## Calculated surface energy and density of states near the Fermi level of films that contain hydrogen

The table lists the surface energy and density of states near the Fermi level of 6 films that contain hydrogen, which I calculated with r2SCAN in VASP.

| crystal | crystal structure | film | surface energy (J/m²) | DOS within 0.2 eV of the Fermi level (states/eV per atom) |
|---|---|---|---|---|
| ScH2(110) | fluorite | 6.7 Å | 1.340 | 0.260 |
| AcH2(111) | fluorite | 13.5 Å | 0.633 | 0.304 |
| ThPd2H2(11-20) | P6/mmm | 9.2 Å | 1.150 | 0.440 |
| TiH2(110) | fluorite | 7.7 Å | 1.695 | 0.458 |
| NiH(110) | rock salt | 6.5 Å | 1.801 | 0.608 |
| ZrH(101) | P4_2/mmc | 8.1 Å | 1.636 | 0.783 |

The density of states near the Fermi level ranges from 0.260 states/eV per atom for ScH2(110) to 0.783 states/eV per atom for ZrH(101). As a tendency, I see a higher surface energy in the crystals whose density of states near the Fermi level is higher. One exception is AcH2(111): its density of states near the Fermi level is higher than that of ScH2(110) (0.304 states/eV per atom against 0.260 states/eV per atom), yet its surface energy is lower (0.633 J/m² against 1.340 J/m²).